Calculated density, density of states near the Fermi level and Fermi velocity of crystals that contain tungsten

The table lists the density, density of states near the Fermi level and Fermi velocity of 11 crystals that contain tungsten, calculated with PBEsol in CP2K 2026.2.

| crystal | structure | density (g/cm³) | DOS within 0.2 eV of the Fermi level (states/eV per atom) | mean Fermi velocity (×10⁵ m/s) |
|---|---|---|---|---|
| WB | Cmcm | 15.76 | 0.39 | 6.81 |
| NbWC2 | Pmm2 | 11.50 | 0.62 | 3.67 |
| TaW | Cmme | 18.28 | 0.69 | 5.97 |
| Al2W | antifluorite | 7.03 | 1.14 | 3.81 |
| NbW | Cmme | 13.87 | 0.60 | 6.39 |
| WMoSiB | P3m1 | 10.27 | 0.67 | 3.61 |
| WSiC2 | R3m | 8.47 | 0.39 | 3.49 |
| CuW | R-3m | 14.75 | 0.60 | 5.84 |
| WSiGe | I4mm | 10.92 | 0.18 | 4.83 |
| TaWN2 | P3m1 | 13.40 | 0.77 | 2.81 |
| WMoSiGe | P3m1 | 10.33 | 0.37 | 4.13 |

TaW has the highest density in the table (18.28 g/cm³), Al2W the lowest density (7.03 g/cm³). A higher Fermi velocity tends to go with a higher density. Against this, Al2W has a higher Fermi velocity than TaWN2 (3.81 ×10⁵ m/s against 2.81 ×10⁵ m/s) but a lower density (7.03 g/cm³ against 13.40 g/cm³).